Computed Debye temperature, Poisson's ratio and bulk modulus of crystals that contain gold

Tabulated are calculated Debye temperature, Poisson's ratio and bulk modulus (AM05, SIESTA) for 11 crystals that contain gold.

```json
[
  {"crystal": "Ni3Au", "structure": "Cu3Au type", "elastic Debye temperature (K)": 355.7, "Poisson's ratio": 0.33, "bulk modulus (GPa)": 206},
  {"crystal": "Cs3KAu4", "structure": "Im-3m", "elastic Debye temperature (K)": 108.2, "Poisson's ratio": 0.21, "bulk modulus (GPa)": 12},
  {"crystal": "Ag3Au", "structure": "Cu3Au type", "elastic Debye temperature (K)": 220.7, "Poisson's ratio": 0.36, "bulk modulus (GPa)": 121},
  {"crystal": "LuAu", "structure": "CsCl type", "elastic Debye temperature (K)": 216.1, "Poisson's ratio": 0.32, "bulk modulus (GPa)": 115},
  {"crystal": "CsAu", "structure": "CsCl type", "elastic Debye temperature (K)": 110.1, "Poisson's ratio": 0.22, "bulk modulus (GPa)": 14},
  {"crystal": "Co3Au", "structure": "Cu3Au type", "elastic Debye temperature (K)": 391.9, "Poisson's ratio": 0.30, "bulk modulus (GPa)": 199},
  {"crystal": "Al5AuS8", "structure": "F-43m", "elastic Debye temperature (K)": 387.3, "Poisson's ratio": 0.33, "bulk modulus (GPa)": 91},
  {"crystal": "YAu", "structure": "CsCl type", "elastic Debye temperature (K)": 231.7, "Poisson's ratio": 0.33, "bulk modulus (GPa)": 104},
  {"crystal": "AgAu3O2", "structure": "R-3m", "elastic Debye temperature (K)": 120.2, "Poisson's ratio": 0.45, "bulk modulus (GPa)": 87},
  {"crystal": "CsK3Au4", "structure": "Im-3m", "elastic Debye temperature (K)": 118.6, "Poisson's ratio": 0.25, "bulk modulus (GPa)": 15},
  {"crystal": "Fe3Au", "structure": "Cu3Au type", "elastic Debye temperature (K)": 351.3, "Poisson's ratio": 0.33, "bulk modulus (GPa)": 185}
]
```

The bulk modulus is highest for Ni3Au, at 206 GPa, and lowest for Cs3KAu4, at 12 GPa. Bulk modulus and Debye temperature tend to increase together across the table. Compared with Al5AuS8, Ag3Au has a higher bulk modulus, 121 GPa against 91 GPa, but a lower Debye temperature, 220.7 K against 387.3 K. The mean bulk modulus is 14 GPa for the 3 crystals that contain caesium and 138 GPa for all others.